### Computed maximum shift of a host atom and outward shift of the neighbours for point defects in crystals that contain sulfur

For 11 point defects in crystals that contain sulfur, the maximum shift of a host atom and outward shift of the neighbours were calculated with Stillinger-Weber using LAMMPS, and the results are collected below.

```
crystal      crystal structure                                               defect  max. shift of a host atom (Å)  mean outward shift of neighbours (Å)
Zn5Se2S3                   R3m     Se-on-S antisite (site 2 of 3), cell of 30 atoms                           0.09                                  0.08
Zn4TeSe2S                I-42m                   Se-on-S antisite, cell of 32 atoms                           0.07                                  0.07
Cd4TeSeS2                  R3m  Cd vacancy (next to 1 S and 3 Se), cell of 31 atoms                           0.03                                  0.00
ZnCdHgS3                  P3m1                  Cd-on-Hg antisite, cell of 24 atoms                           0.02                                 -0.01
Zn2CdHgS4                 P3m1                  Cd-on-Hg antisite, cell of 32 atoms                           0.04                                 -0.01
ZnCd3Se2S2                  Cm                         Zn vacancy, cell of 31 atoms                           0.31                                 -0.04
Cd5Se2S3                   R3m           Se vacancy (site 2 of 2), cell of 29 atoms                           0.06                                 -0.04
ZnCd2SeS2                I-4m2                         Se vacancy, cell of 29 atoms                           0.10                                 -0.09
Zn3TeSeS                  P3m1                         Te vacancy, cell of 23 atoms                           0.15                                 -0.11
ZnCdSeS                    R3m                         Cd vacancy, cell of 27 atoms                           0.46                                 -0.31
Zn3Cd2Se2S3                R3m           Zn vacancy (site 3 of 3), cell of 29 atoms                           0.40                                 -0.39
```

Of all entries, the Se-on-S antisite in Zn5Se2S3 has the largest outward shift of the neighbours, at 0.08 Å, and the Zn vacancy in Zn3Cd2Se2S3 the smallest outward shift of the neighbours, at -0.39 Å. Crystals with a larger outward shift of the neighbours tend to have a smaller maximum shift of a host atom. Exceptions exist. One is the Se-on-S antisite in Zn5Se2S3, whose outward shift of the neighbours of 0.08 Å is larger than the -0.01 Å of the Cd-on-Hg antisite in ZnCdHgS3, while its maximum shift of a host atom of 0.09 Å is larger than the 0.02 Å of the Cd-on-Hg antisite in ZnCdHgS3.